The following table gives calculated values for the band gaps of 17 crystals that contain yttrium. The calculations were carried out in SIESTA 5.4.2 with AM05. It should be mentioned that the crystal structures were taken from an earlier relaxation with PBEsol. The mean atomic mass given in the table is not a result of the calculations. It follows directly from the chemical formula.

| crystal | mean atomic mass (u) | band gap (eV) |
|---|---|---|
| Y3TaO7 (Cmme) | 50.88 | 2.065 |
| YCo5 (P6/mmm) | 63.93 | 0.000 |
| KYHf2O6 (I-42m) | 58.10 | 4.044 |
| YScGaN3 (Imm2) | 40.93 | 0.835 |
| KYCo2O6 (P4/mmm) | 34.19 | 0.000 |
| KYSn2O6 (I-42m) | 46.14 | 1.585 |
| YScAlN3 (Imm2) | 33.81 | 0.422 |
| YGaGe (P-62m) | 77.09 | 0.000 |
| Y3TaO7 (C222_1) | 50.88 | 3.448 |
| Y4Sc3AlN8 (P2/m) | 39.35 | 0.000 |
| Y3TaO7 (Cmcm) | 50.88 | 3.414 |
| Y3Sc6GaN10 (Pm) | 37.31 | 0.217 |
| RbYCdAs2 (Cmc2_1) | 87.33 | 0.819 |
| YTaO4 (P-4m2) | 55.64 | 2.255 |
| YIn3 (Cu3Au type) | 108.34 | 0.000 |
| YAlO3 (Pnma) | 32.78 | 5.662 |
| YScN2 (P4/mmm) | 40.47 | 0.000 |

For the crystals listed, mean atomic mass and band gap appear to be unrelated. If we separate the 8 crystals that contain oxygen from the rest, we find an average band gap of 2.809 eV for this group and 0.255 eV for the remaining crystals.

As a rule, the band gaps obtained with AM05 fall below the measured ones.